Data set of volume per atom and density for crystals of space group Pm-3n

The table below contains 19 crystals of space group Pm-3n. For each of them it gives the volume per atom and density, which were calculated with BLYP using the unnamed code.

```
crystal  volume per atom (Å³)  density (g/cm³)
Nb                      19.29              8.0
Sr                      57.14              2.5
Os                      15.48             20.4
Hf                      23.22             12.8
Ag                      19.92              9.0
C                        8.17              2.4
V                       14.11              6.0
Cs                     126.74              1.7
Fe                      10.92              8.5
Pd                      16.80             10.5
Ca                      43.05              1.5
Tl                      35.78              9.5
Ni                      11.67              8.3
Pt                      17.29             18.7
Bi                      35.35              9.8
B                        6.39              2.8
Mo                      16.65              9.6
Co                      11.11              8.8
Ti                      17.93              4.4
```

Comparing the volume per atom with the density across the table, no clear pattern appears. Mean atomic mass divided by volume per atom gives the density. Expressed in u and Å³, this quotient is multiplied by 1.6605 to give g/cm³. The highest density in the table belongs to Os, at 20.4 g/cm³. The lowest belongs to Ca, at 1.5 g/cm³.